Summary of net spin moments per atom for crystals that contain vanadium

The following table summarises net spin moments per atom for 9 crystals that contain vanadium. The values were computed in VASP 6.6.1 at the HSE06 level. All calculations were performed on structures relaxed with PBEsol. Mean atomic masses are given for reference and were obtained from the formulae, not from the calculations.

| crystal | structure | mean atomic mass (u) | net moment per atom (μB) |
|---|---|---|---|
| V3O4 | Fd-3m | 31 | 1.0 |
| HfVO4 | P2_1 | 49 | 0.2 |
| KNaVF6 | F-43m | 25 | 0.1 |
| VTe | Cmcm | 89 | 0.0 |
| VPb2SbO6 | Amm2 | 68 | 0.2 |
| TaVO4 | I-4m2 | 49 | 0.3 |
| Ti2NbVO8 | Pmmm | 31 | 0.2 |
| KVSeO | Pmm2 | 46 | 0.5 |
| Hf2VN3 | P2_1/m | 75 | 0.4 |

At the ends of the range of the net spin moment per atom stand V3O4 (1.0 μB) and VTe (0.0 μB). No consistent tendency linking the net spin moment per atom to the mean atomic mass is observed in the table.